For each of 14 films with (100) faces that contain oxygen, the workflow calculated the surface energy, band gap, mean nearest-neighbour distance and ionisation energy with PBE, using the unnamed plane-wave code. The results are collected in the following table.

| crystal | crystal structure | film | surface energy (J/m²) | band gap (eV) | mean nearest-neighbour distance (Å) | ionisation energy (eV) |
|---|---|---|---|---|---|---|
| Ca4P2O(100) | I4/mmm | 11.3 Å | 0.9 | 0.23 | 2.52 | 2.9 |
| HfWO4(100) | Pmn2_1 | 6.1 Å | 0.9 | 0.26 | 1.93 | 3.7 |
| Sr2NiWO6(100) | I4/m | 5.6 Å | 0.8 | 0.66 | 1.96 | 4.2 |
| Na3BiO4(100) | I-42m | 13.1 Å | 0.7 | 0.72 | 2.12 | 5.9 |
| In2O3(100) | C2/m | 6.4 Å | 0.5 | 1.06 | 2.09 | 6.5 |
| CdSn2O3(100) | C2/m | 13.7 Å | 0.5 | 1.28 | 2.16 | 4.2 |
| ZnSiO3(100) | C2/m | 19.9 Å | 1.4 | 1.45 | 1.80 | 6.4 |
| Rb2SnO2(100) | P2_12_12_1 | 5.9 Å | 0.1 | 1.90 | 2.36 | 2.9 |
| HfO2(100) | P4_2/nmc | 5.4 Å | 1.7 | 2.61 | 2.07 | 4.9 |
| TiWO5(100) | Pmn2_1 | 3.8 Å | 0.4 | 2.70 | 1.78 | 7.0 |
| CdSO4(100) | Pmn2_1 | 9.9 Å | 0.3 | 2.75 | 1.62 | 7.6 |
| TiSiO4(100) | Cmmm | 6.3 Å | 0.3 | 3.12 | 1.76 | 7.8 |
| LiLaTiO4(100) | P4/nmm | 3.8 Å | 0.6 | 3.49 | 1.99 | 5.9 |
| ZrHfO4(100) | P2_1 | 10.2 Å | 1.5 | 3.51 | 2.04 | 7.2 |

For most pairs of crystals in the table, the one whose ionisation energy is higher has the smaller mean nearest-neighbour distance. The comparison between In2O3(100) and HfWO4(100) departs from this pattern, since In2O3(100) has the higher ionisation energy, 6.5 eV against 3.7 eV, while its mean nearest-neighbour distance is larger, 2.09 Å against 1.93 Å. Among all entries, Ca4P2O(100) shows the largest mean nearest-neighbour distance and CdSO4(100) the smallest mean nearest-neighbour distance, with values of 2.52 Å and 1.62 Å respectively.